## Calculated Fermi velocity, density, mean nearest-neighbour distance and Drude plasma energy of elemental crystals

In the table that follows, 14 elemental crystals are listed together with their Fermi velocity, density, mean nearest-neighbour distance and Drude plasma energy. These values were not measured but calculated, with WC in SIESTA.

\begin{tabular}{lrrrr}
\hline
crystal & mean Fermi velocity (×10⁵ m/s) & density (g/cm³) & mean nearest-neighbour distance (Å) & Drude plasma energy (eV) \\
\hline
Al (hcp) & 14.99 & 2.75 & 2.8365 & 12.745 \\
Ag (fcc) & 14.41 & 10.62 & 2.8790 & 9.291 \\
Sn (I4\_1/amd) & 12.94 & 7.16 & 3.0422 & 9.084 \\
Mo (bcc) & 7.93 & 10.28 & 2.7208 & 8.745 \\
Cd (hcp) & 13.52 & 9.10 & 2.9708 & 7.953 \\
Zr (fcc) & 5.09 & 6.76 & 3.1646 & 6.872 \\
Li (bcc) & 8.47 & 0.57 & 2.9665 & 6.760 \\
Hf (fcc) & 4.89 & 13.76 & 3.1230 & 6.718 \\
Li (fcc) & 8.02 & 0.58 & 3.0446 & 6.696 \\
Na (bcc) & 11.27 & 1.05 & 3.6172 & 6.183 \\
Ti (fcc) & 3.62 & 4.75 & 2.8714 & 6.025 \\
La (fcc) & 4.66 & 6.72 & 3.6475 & 5.913 \\
Y (fcc) & 3.81 & 4.81 & 3.5133 & 4.467 \\
Ca (fcc) & 3.98 & 1.68 & 3.8241 & 4.427 \\
\hline
\end{tabular}

Where the Fermi velocity was higher, the Drude plasma energy was mostly higher too. This did not hold for Na and Zr. The Fermi velocity of Na was higher (11.27 ×10⁵ m/s against 5.09 ×10⁵ m/s), while its Drude plasma energy was lower (6.183 eV against 6.872 eV). The Drude plasma energy ranged from 4.427 eV for Ca to 12.745 eV for Al.